### Maximum gap near the Fermi level, change in volume per atom and distance to the site's neighbours for point defects in crystals that contain phosphorus

This page gathers maximum gap near the Fermi level, change in volume per atom and distance to the site's neighbours for 7 point defects in crystals that contain phosphorus. None of these numbers are measured. They come from r2SCAN calculations run in the unnamed code.

```
crystal     crystal structure                      defect  max. gap near the Fermi level (eV)  change in volume (%)  mean distance to neighbours (Å)
CdSiP2                  I-42d                      10% Zn                                 1.6                  -1.1                           2.4207
CdP2                   Pna2_1                      25% Au                                 1.3                  -3.7                           2.4535
AlGa2In3P6                 Cm   N-doped, cell of 36 atoms                                 1.1                  -2.8                           2.1737
Ba2MgP2                  Ibam   S-doped, cell of 30 atoms                                 1.0                  -0.8                           2.6191
InP                  wurtzite  Sb-doped, cell of 36 atoms                                 0.9                   1.8                           2.7557
In3AsP2                  Imm2                      20% Si                                 0.7                  -0.2                           2.5662
Cu3PSe4                Pmn2_1   I-doped, cell of 32 atoms                                 0.3                   2.9                           2.7045
```

If you compare pairs of crystals, the one with the larger change in volume per atom mostly also has the larger distance to the site's neighbours. An example that breaks the pattern: CdSiP2 with 10% Zn (change in volume per atom -1.1 %, distance to the site's neighbours 2.4207 Å) and CdP2 with 25% Au (change in volume per atom -3.7 %, distance to the site's neighbours 2.4535 Å). Although the change in volume per atom of CdSiP2 with 10% Zn is larger, its distance to the site's neighbours is smaller. The largest distance to the site's neighbours in the table belongs to Sb-doped InP (2.7557 Å). The smallest distance to the site's neighbours belongs to N-doped AlGa2In3P6 (2.1737 Å).